### Crystals that contain titanium compared by maximum atomic spin moment and density of states near the Fermi level

Using GPAW with WC, we calculated the maximum atomic spin moment and density of states near the Fermi level of 11 crystals that contain titanium. Here are the numbers. Before these calculations, all structures were relaxed with PBEsol. The mean atomic mass in the table comes straight from the formula, not from the calculations.

\begin{tabular}{lrrrr}
\hline
crystal & structure & max. spin moment of an atom (μB) & mean atomic mass (u) & DOS within 0.2 eV of the Fermi level (states/eV per atom) \\
\hline
TiGa2 & P6/mmm & 0.00 & 62.4 & 0.9 \\
Sr2TiReO6 & Fm-3m & 0.00 & 50.5 & 0.4 \\
Ti3Co & P4/mmm & 0.38 & 50.6 & 1.2 \\
TiAlSb2O6 & Pmm2 & 0.44 & 41.4 & 0.2 \\
ScTiO3 & R3c & 0.51 & 28.2 & 0.4 \\
Ti3InO6 & R3 & 0.70 & 35.4 & 0.6 \\
HfTiCrN3 & I4mm & 2.11 & 53.4 & 0.4 \\
TiCr3N4 & Pm-3m & 2.21 & 32.5 & 0.7 \\
TiCoO3 & R-3 & 2.47 & 31.0 & 0.6 \\
ScTi2FeO6 & R3 & 3.33 & 29.3 & 0.4 \\
Ti2MnFeO6 & R3 & 3.86 & 30.3 & 0.4 \\
\hline
\end{tabular}

Broadly speaking, the crystals whose maximum atomic spin moment is larger are the ones whose mean atomic mass is lower. The trend does not hold for HfTiCrN3 and TiAlSb2O6. The maximum atomic spin moment is 2.11 μB for HfTiCrN3 and 0.44 μB for TiAlSb2O6, while the mean atomic mass is 53.4 u for HfTiCrN3, which is higher than the 41.4 u of TiAlSb2O6. A further exception shows up for TiCr3N4 and ScTiO3. With 2.21 μB against 0.51 μB, TiCr3N4 has the larger maximum atomic spin moment of the two, while its mean atomic mass (32.5 u) is higher than that of ScTiO3 (28.2 u).